Listed below are the outward shift of the neighbours and maximum shift of a host atom of 7 point defects in crystals that contain selenium. All values were calculated with PBEsol in the unnamed code.

```
crystal     crystal structure                                                                                  defect  mean outward shift of neighbours (Å)  max. shift of a host atom (Å)
SnPb4TeSe4                 Cm                                              Pb vacancy (site 4 of 4), cell of 29 atoms                                  0.11                          0.206
MgZnSe2                    Cm  Se vacancy (next to 4 Zn), +0.8% biaxial strain in the (10-10) plane, cell of 31 atoms                                 −0.06                          0.785
ZnBeTeSe                 Pmm2                                                            Te vacancy, cell of 31 atoms                                 −0.14                          0.760
Cr3Se4                    P-1                                              Se vacancy (4-fold site), cell of 27 atoms                                  0.02                          0.118
CdSn3Se4                 R-3m                                       Se-on-Sn antisite (site 2 of 2), cell of 32 atoms                                 −0.02                          0.303
Pb2TeSe                  C2/m                                       Se-on-Pb antisite (site 1 of 2), cell of 36 atoms                                 −0.06                          0.425
Lu4Se3S                 Pm-3m                                     Lu vacancy (next to 2 S and 4 Se), cell of 31 atoms                                 −0.05                          0.094
```

Crystals with a larger maximum shift of a host atom tend to have a smaller outward shift of the neighbours. Against this tendency, the Pb vacancy in SnPb4TeSe4 has a larger maximum shift of a host atom than the Lu vacancy in Lu4Se3S (0.206 Å and 0.094 Å) and still a larger outward shift of the neighbours (0.11 Å and −0.05 Å). The Pb vacancy in SnPb4TeSe4 has the largest outward shift of the neighbours in the table (0.11 Å), and the Te vacancy in ZnBeTeSe has the smallest outward shift of the neighbours (−0.14 Å).